**Crystals that contain indium: volume per atom and density**

For 12 crystals that contain indium, I give the volume per atom and density below. These are calculated values, obtained with PBEsol as implemented in SIESTA 5.4.2. Mean atomic masses come from the chemical formulas and are not part of the computed results.

```
crystal       structure  volume per atom (Å³)  mean atomic mass (u)  density (g/cm³)
HfIn               Pnma                22.073                   147           11.033
Lu3InC            Pm-3m                21.016                   130           10.299
Mn2In8CuAu         P422                20.398                   107            8.744
In3Cu4Sn           Pmm2                17.620                    90            8.451
InSb               Pmmn                27.114                   118            7.244
InAgO2         P6_3/mmc                14.919                    64            7.087
In4Ag3AuI4N4         C2                23.918                    96            6.697
GaInTe2            I222                29.294                   110            6.232
AlIn3N4              Pm                14.308                    53            6.201
Sc3InN4            Pmmm                11.615                    38            5.463
AlIn2Sb3             Pm                33.125                   104            5.196
InB2As2P           P3m1                17.362                    53            5.057
```

I find the largest volume per atom for AlIn2Sb3 (33.125 Å³) and the smallest for Sc3InN4 (11.615 Å³). I see a tendency for a higher mean atomic mass to go with a larger volume per atom. It is not without exceptions. Compare HfIn with AlIn2Sb3: HfIn has the higher mean atomic mass (147 u versus 104 u), but a volume per atom (22.073 Å³) that is smaller than that of AlIn2Sb3 (33.125 Å³). The tendency also fails for Lu3InC and In4Ag3AuI4N4. I get 130 u and 96 u for the mean atomic mass, so Lu3InC has the higher mean atomic mass, but I get 21.016 Å³ and 23.918 Å³ for the volume per atom, so its volume per atom is smaller. For the 3 entries that contain nitrogen, the mean volume per atom comes to 16.614 Å³. For the others it is 22.547 Å³. I cannot tell from these calculations whether all the crystals listed can be made. Some of them exist only on paper.